We calculated the minimum direct gaps of 10 crystals that contain selenium with LDA in SIESTA. The results are collected in the table below. The crystal structures were relaxed beforehand with a different method, rev-vdW-DF2. The column with the mean atomic mass was not calculated. It is obtained from the formula of each crystal.

```json
[
  {"crystal": "Hf2SeS3", "structure": "P3m1", "mean atomic mass (u)": 88.69, "minimum direct gap (eV)": 1.178},
  {"crystal": "W2Se3S", "structure": "P3m1", "mean atomic mass (u)": 106.11, "minimum direct gap (eV)": 1.069},
  {"crystal": "Mo2TeSe3", "structure": "P3m1", "mean atomic mass (u)": 92.74, "minimum direct gap (eV)": 1.005},
  {"crystal": "WMoTe2Se2", "structure": "Cm", "mean atomic mass (u)": 115.49, "minimum direct gap (eV)": 0.989},
  {"crystal": "W3MoTe4Se4", "structure": "Pm", "mean atomic mass (u)": 122.81, "minimum direct gap (eV)": 0.949},
  {"crystal": "WMoTeSe3", "structure": "P3m1", "mean atomic mass (u)": 107.38, "minimum direct gap (eV)": 0.875},
  {"crystal": "HfSn2Se4S2", "structure": "P3m1", "mean atomic mass (u)": 88.43, "minimum direct gap (eV)": 0.860},
  {"crystal": "W2Te3Se", "structure": "P3m1", "mean atomic mass (u)": 138.24, "minimum direct gap (eV)": 0.836},
  {"crystal": "W4Te7Se", "structure": "P3m1", "mean atomic mass (u)": 142.29, "minimum direct gap (eV)": 0.631},
  {"crystal": "Ge3SnTeSe3", "structure": "Pm", "mean atomic mass (u)": 87.64, "minimum direct gap (eV)": 0.611}
]
```

The largest minimum direct gap in the table belongs to Hf2SeS3 (1.178 eV), and the smallest to Ge3SnTeSe3 (0.611 eV). For these crystals, the minimum direct gap and the mean atomic mass are not related in any obvious way. The 3 crystals that contain sulfur have a mean minimum direct gap of 1.036 eV. The mean for the other crystals is 0.842 eV. Compare Mo2TeSe3 and WMoTe2Se2. Their minimum direct gaps are close, 1.005 eV against 0.989 eV. Their mean atomic masses are not: 92.74 u against 115.49 u.

Calculations of this kind do not show whether all of these crystals can be made. Some of them exist only on paper.